**Elastic constant C13 and volume per atom in a set of crystals that contain lead**

For this report, the elastic constant C13 and volume per atom of 14 crystals that contain lead were calculated with PBEsol using the unnamed plane-wave code, and the results are collected in the following table.

```
crystal,C13 (GPa),volume per atom (Å³)
Ti2GePbO6 (P4/mmm),124,11.67
SrTi2PbO6 (P4/mmm),116,11.91
HfTiPb2O6 (P4/mmm),107,13.05
Si5PbN8 (R-3m),101,9.40
HfTiPb2O6 (P4mm),87,13.37
SrHf2PbO6 (P4/mmm),83,13.90
MgCdPb2P4 (I-4),45,26.36
Pb3SeS2 (P-3m1),45,26.58
CdPbTeSe (R3m),44,27.58
WPbS4 (I4_1/a),32,24.51
Ge11Pb3 (R3m),31,26.49
Sn4Pb (I-4m2),30,36.25
LiPbAs (P4_2/mmc),27,27.21
RbPb2AsBr2 (P-6m2),22,32.47
```

The volume per atom and the elastic constant C13 appear to be inversely linked, since a larger volume per atom generally comes with a lower elastic constant C13 in this set. Pb3SeS2 does not follow this trend, however: its volume per atom is larger than that of WPbS4 (26.58 Å³ against 24.51 Å³), yet its elastic constant C13, 45 GPa, is higher than the 32 GPa of WPbS4. Of all the crystals in the table, Ti2GePbO6 has the highest elastic constant C13 at 124 GPa, while RbPb2AsBr2 has the lowest elastic constant C13 at 22 GPa.